## Crystals of space group Amm2 and their calculated formation energy and mean nearest-neighbour distance

The table gives the formation energy and mean nearest-neighbour distance calculated for 10 crystals of space group Amm2. The calculations were performed with SevenNet 0.13.0 at the SevenNet-0 level. The mean atomic mass is included for reference and is derived from the chemical formula rather than from the calculations.

```
crystal        mean atomic mass (u)  formation energy (eV/atom)  mean nearest-neighbour distance (Å)
Cs2AgAuO2                       100                      -0.833                                2.392
MgCoAu                           93                      -0.101                                2.560
HfPbO3                           87                      -2.609                                2.119
Y2SiGe                           70                      -0.886                                2.781
HfTi2NbPb4O12                    69                      -2.323                                2.047
TiSnPb2O6                        68                      -1.884                                2.044
Ti3Co2NiGe3                      60                      -0.671                                2.460
KHf2TiO6                         54                      -2.938                                2.096
FeCoB2                           34                      -0.414                                1.961
SrCa2Ti3O9                       30                      -3.154                                2.009
```

The largest mean nearest-neighbour distance in the table is found for Y2SiGe (2.781 Å), and the smallest for FeCoB2 (1.961 Å). A larger mean nearest-neighbour distance is generally accompanied by a higher mean atomic mass, although the trend is not strict. A deviation is observed for Y2SiGe compared with Cs2AgAuO2. Its mean nearest-neighbour distance is larger (2.781 Å against 2.392 Å), but its mean atomic mass (70 u) is lower than that of Cs2AgAuO2 (100 u). For HfPbO3 and KHf2TiO6, the mean nearest-neighbour distance is practically identical, at 2.119 Å and 2.096 Å, whereas the mean atomic mass differs markedly, at 87 u and 54 u.